Calculated minimum direct gap, ionisation energy and electron affinity for films with (010) faces

Let us work through a set of 13 films with (010) faces. Their minimum direct gap, ionisation energy and electron affinity were calculated with the unnamed plane-wave code at the r2SCAN level and are listed below.

| crystal | crystal structure | film | minimum direct gap (eV) | ionisation energy (eV) | electron affinity (eV) |
|---|---|---|---|---|---|
| BaZnF4(010) | Cmc2_1 | 14.6 Å | 5.430 | 7.540 | 2.13 |
| HfO2(010) | Pnma | 6.6 Å | 5.371 | 8.214 | 2.90 |
| ZnCdTe2(010) | Cm | 6.6 Å | 2.058 | 5.474 | 3.47 |
| AlGaInP3(010) | Imm2 | 7.9 Å | 1.917 | 5.598 | 4.08 |
| MgZnO2(010) | C2/m | 7.5 Å | 1.400 | 4.912 | 3.56 |
| YSc2In2N5(010) | Imm2 | 6.9 Å | 1.213 | 4.006 | 2.79 |
| YGaIn2N4(010) | Cm | 7.1 Å | 1.210 | 4.603 | 3.39 |
| SiGe5(010) | Imm2 | 12.1 Å, H-capped | 1.210 | 4.479 | 3.39 |
| Al2GaAsP2(010) | Imm2 | 5.9 Å | 0.864 | 5.681 | 5.00 |
| Al6As5P(010) | Cm | 6.0 Å | 0.723 | 5.696 | 4.98 |
| Ga4CdBi4S(010) | R3m | 6.6 Å | 0.704 | 4.541 | 4.13 |
| NaCdSb(010) | Pnma | 11.8 Å | 0.599 | 4.068 | 3.47 |
| PbO2(010) | Pbcn | 14.8 Å | 0.480 | 7.589 | 7.20 |

Of all the crystals listed, BaZnF4(010) has the largest minimum direct gap, 5.430 eV, while PbO2(010) has the smallest, 0.480 eV. As a rule, a larger minimum direct gap tends to come with a smaller electron affinity in this table, though not in every case.

Compare AlGaInP3(010) and YGaIn2N4(010). AlGaInP3(010) has the larger minimum direct gap, 1.917 eV against 1.210 eV. But its electron affinity, 4.08 eV, is larger than the 3.39 eV of YGaIn2N4(010). The same kind of exception turns up again for ZnCdTe2(010) and YSc2In2N5(010). Here ZnCdTe2(010) has the larger minimum direct gap, 2.058 eV against 1.213 eV for YSc2In2N5(010), yet its electron affinity of 3.47 eV is larger than the 2.79 eV found for YSc2In2N5(010). The 3 crystals that contain zinc have a mean minimum direct gap of 2.963 eV. For the others, the mean is 1.429 eV.